**Density and volume per atom for a set of crystals that contain rubidium**

The table lists the density and volume per atom of 18 crystals that contain rubidium, calculated with PBEsol in VASP 6.6.1.

| crystal | structure | density (g/cm³) | volume per atom (Å³) |
|---|---|---|---|
| RbBH4 | C222 | 2.2 | 12.74 |
| RbK2Cl3 | P-3m1 | 2.3 | 32.04 |
| RbBr | zinc blende | 2.5 | 56.04 |
| RbSr3 | Fm-3m | 2.5 | 57.98 |
| RbK2YF6 | I4mm | 2.8 | 22.11 |
| RbK2F3 | P-3m1 | 3.1 | 19.79 |
| RbH3O2 | P-3m1 | 3.2 | 10.26 |
| RbBr | NiAs type | 3.4 | 40.25 |
| Rb3Tl | Fm-3m | 3.6 | 53.24 |
| Cs2RbAlBr6 | Fm-3m | 3.9 | 36.53 |
| RbBr | P4mm | 3.9 | 35.12 |
| Rb2MoF6 | Fm-3m | 3.9 | 17.81 |
| RbBr | CsCl type | 4.1 | 33.88 |
| RbPdCl3 | cubic perovskite | 4.2 | 23.37 |
| RbCdCO3F | P-6m2 | 4.5 | 14.52 |
| Rb2InBiF6 | Fm-3m | 4.6 | 21.78 |
| Rb2InBiF6 | I4/m | 4.8 | 20.96 |
| RbBi2 | cubic Laves | 7.8 | 35.89 |

RbBi2 has the highest density in the table, 7.8 g/cm³. RbBH4 has the lowest density, 2.2 g/cm³. Sorting by density does not sort the crystals by volume per atom in any clear way. Density is the mean atomic mass divided by the volume per atom. With the mass in u and the volume in Å³, multiplying by 1.6605 gives g/cm³.